The table lists the calculated minimum direct gaps of 10 crystals of two elements, obtained with PBE+D3(BJ)+SOC in GPAW. Prior to these calculations, the structures were relaxed with PBE. Mean atomic masses are taken from the formulas, not from the calculations.

| crystal | minimum direct gap (eV) | mean atomic mass (u) |
|---|---|---|
| KBr (rock salt) | 4.1 | 59.50 |
| CsBr (rock salt) | 4.1 | 106.41 |
| RbBr (rock salt) | 4.0 | 82.69 |
| AlN (zinc blende) | 4.0 | 20.49 |
| AlP (zinc blende) | 3.1 | 28.98 |
| AlAs (zinc blende) | 1.7 | 50.95 |
| GaP (wurtzite) | 1.3 | 50.35 |
| ZnSe (zinc blende) | 1.0 | 72.18 |
| AlSb (zinc blende) | 1.0 | 74.37 |
| InP (wurtzite) | 0.5 | 72.90 |

The minimum direct gap drops at each step along AlN 4.0 eV, AlP 3.1 eV, AlAs 1.7 eV, AlSb 1.0 eV, in which one element moves down its group. In this set, the mean atomic mass does not follow the minimum direct gap in any clear way. Averaged over the 3 crystals that contain bromine, the minimum direct gap is 4.1 eV. The remaining crystals average 1.8 eV.